### Computed band gap, ionisation energy and electron affinity for films that contain sulfur

The band gap, ionisation energy and electron affinity below are computed values. We got them with WC in Quantum ESPRESSO 7.5, for 11 films that contain sulfur. We didn't relax the structures in this step. They'd been relaxed with PBEsol before.

| crystal | crystal structure | film | band gap (eV) | ionisation energy (eV) | electron affinity (eV) |
|---|---|---|---|---|---|
| Au2S3(010) | Fdd2 | 10.6 Å | 0.31 | 5.20 | 4.89 |
| Pb2TeS(010) | – | 8 Å, S at the surface | 0.53 | 4.79 | 4.26 |
| Hg5Se4S(11-20) | R3m | 6.5 Å | 0.68 | 5.29 | 4.62 |
| Ge2SnSe2S(11-20) | P3m1 | 7.9 Å | 0.80 | 4.82 | 4.02 |
| SnS(010) | Pnma | 8.0 Å | 1.07 | 5.13 | 4.07 |
| MgCdTeS(11-20) | – | 8 Å, Te at the surface | 1.33 | 5.05 | 3.72 |
| Zn3Te2S(10-10) | – | 11 Å, S at the surface | 1.33 | 5.41 | 4.08 |
| BaZrS3(11-20) | P3m1 | 8.9 Å | 1.62 | 4.38 | 2.76 |
| YCuSO(11-20) | R3m | 7.6 Å | 1.68 | 4.09 | 2.41 |
| CdZnS2(11-20) | P3m1 | 7.9 Å | 2.15 | 6.12 | 3.96 |
| MgCdS2(11-20) | – | 8 Å, S at the surface | 2.36 | 6.28 | 3.92 |

For the band gap, the two ends are MgCdS2(11-20) at 2.36 eV and Au2S3(010) at 0.31 eV. Put the electron affinity next to the band gap. Mostly, when one goes up, the other goes down. The trend isn't perfect. Compare Zn3Te2S(10-10) with Ge2SnSe2S(11-20). Electron affinity: 4.08 eV and 4.02 eV. Band gap: 1.33 eV and 0.80 eV. So Zn3Te2S(10-10) has the larger electron affinity, but its band gap is larger. Here's another one. CdZnS2(11-20) has the larger electron affinity, 3.96 eV against 3.72 eV for MgCdTeS(11-20). But its band gap is larger: 2.15 eV against 1.33 eV. Ge2SnSe2S(11-20) and CdZnS2(11-20) have nearly equal electron affinities, 4.02 eV and 3.96 eV. Their band gaps differ clearly, 0.80 eV and 2.15 eV. Mean band gap: 1.95 eV for the 3 crystals that contain cadmium, 1.00 eV for the others.